## Calculated density of states near the Fermi level and net spin moment per atom for crystals that contain manganese

In this exercise we look at 16 crystals that contain manganese. For each one, the density of states near the Fermi level and net spin moment per atom were calculated with r2SCAN, using the unnamed plane-wave code. All crystal structures were first relaxed with PBEsol, and the calculations were then done on those structures.

```
crystal      structure  DOS within 0.2 eV of the Fermi level (states/eV per atom)  net moment per atom (μB)
MnFe5             P2/m                                                        0.6                     2.032
Mn3Ni2PtSb3       P3m1                                                        0.3                     1.361
Mn2CoIrGe2       P-6m2                                                        0.5                     1.345
Mn2Ni3Pt3         P4mm                                                        0.5                     1.326
MnFePdSi         F-43m                                                        0.3                     1.251
Mn2ZnCoGe2       P-6m2                                                        0.5                     1.223
MnFe2NiB2         Fmm2                                                        0.6                     1.196
Mn3In2Re3C2       P4mm                                                        0.7                     1.004
MnSi             P2_13                                                        0.4                     0.970
MnCdBi2         P4/nmm                                                        0.6                     0.935
HfMnGe           P-62m                                                        0.3                     0.887
MnP               Pnma                                                        0.4                     0.756
MnReGe2           P2_1                                                        0.5                     0.727
Ba2MnCrO6       P4/mmm                                                        0.4                     0.500
VMnB              Fmmm                                                        0.7                     0.365
Mn3Ga            Fm-3m                                                        0.5                     0.001
```

Reading down the net spin moment per atom column, MnFe5 has the largest value at 2.032 μB, and Mn3Ga has the smallest at 0.001 μB. The net spin moment per atom and the density of states near the Fermi level do not seem to follow each other here in any clear way.